## Point defects in crystals that contain tin and their change in volume per atom and distance to the site's neighbours

The change in volume per atom and distance to the site's neighbours of 8 point defects in crystals that contain tin were calculated with LDA in CP2K 2026.2, and the results are collected in the following table.

\begin{tabular}{lrrrr}
\hline
crystal & crystal structure & defect & change in volume (\%) & mean distance to neighbours (Å) \\
\hline
Ca2SnP2Cl2 & Pm & 12.5\% Si & 0.9 & 2.4090 \\
SnS2 & CdI2 type & P-doped, cell of 27 atoms & -2.5 & 2.5662 \\
GeSn & P3m1 & Bi-doped, cell of 24 atoms & 1.7 & 2.8422 \\
ZrSnS4 & P2/m & P-doped, cell of 24 atoms & 1.1 & 2.4523 \\
TiSnS4 & C2/m & 16.7\% Ga & 0.4 & 2.4634 \\
VSn2 & Fddd & 12.5\% Sb & -0.1 & 3.2064 \\
Ge7Sn & P3m1 & 14.3\% In & 5.4 & 2.5985 \\
SiSn & P3m1 & 6.25\% Al & 0.6 & 2.5232 \\
\hline
\end{tabular}

The change in volume per atom shows no systematic dependence on the distance to the site's neighbours for these crystals. No crystal in the table exceeds the change in volume per atom of Ge7Sn with 14.3% In (5.4 %), and none falls below that of P-doped SnS2 (-2.5 %).